Computed density of states near the Fermi level and work function for films that contain cobalt

Calculations with PBEsol in SIESTA have now been completed for 15 films that contain cobalt, and the table presents the resulting density of states near the Fermi level and work function. The geometries were not relaxed in the present calculations. They had been relaxed earlier with PBE.

| crystal | crystal structure | film | DOS within 0.2 eV of the Fermi level (states/eV per atom) | work function (eV) |
|---|---|---|---|---|
| CoRh(10-10) | R-3m | 5.3 Å | 1.61 | 4.43 |
| Co2Rh(10-10) | CdI2 type | 4.5 Å | 1.42 | 4.49 |
| AlCo2Cu2(001) | I4/mmm | 21.9 Å | 1.14 | 4.42 |
| FeCo2(0001) | CdI2 type | 6.2 Å | 1.12 | 4.81 |
| CoNi3B2(110) | Fmm2 | 7.3 Å | 0.94 | 4.63 |
| MnFeCo2(010) | Immm | 4.1 Å | 0.94 | 4.58 |
| FeCo(010) | P2_1/m | 16.0 Å | 0.92 | 4.67 |
| CoCuAuPt(110) | Pmm2 | 8.9 Å | 0.91 | 5.13 |
| MnCoGe(11-20) | P6_3/mmc | 6.1 Å | 0.90 | 4.59 |
| Fe2CoNiB2(110) | Fmm2 | 7.2 Å | 0.81 | 4.32 |
| CoGe(100) | C2/m | 11.6 Å | 0.76 | 4.28 |
| CoSi2(111) | fluorite | 9.3 Å | 0.72 | 5.14 |
| Al2Tl2CoAu(11-20) | R-3m | 6.3 Å | 0.68 | 4.02 |
| Al2CoNi(110) | – | 10 Å, Al at the surface | 0.59 | 4.70 |
| CoSe2(001) | Pa-3 | 8.8 Å | 0.52 | 4.72 |

Of the crystals in the table, CoRh(10-10) has the highest density of states near the Fermi level, at 1.61 states/eV per atom, and CoSe2(001) the lowest, at 0.52 states/eV per atom. A comparison of density of states near the Fermi level and work function across the table reveals no clear trend.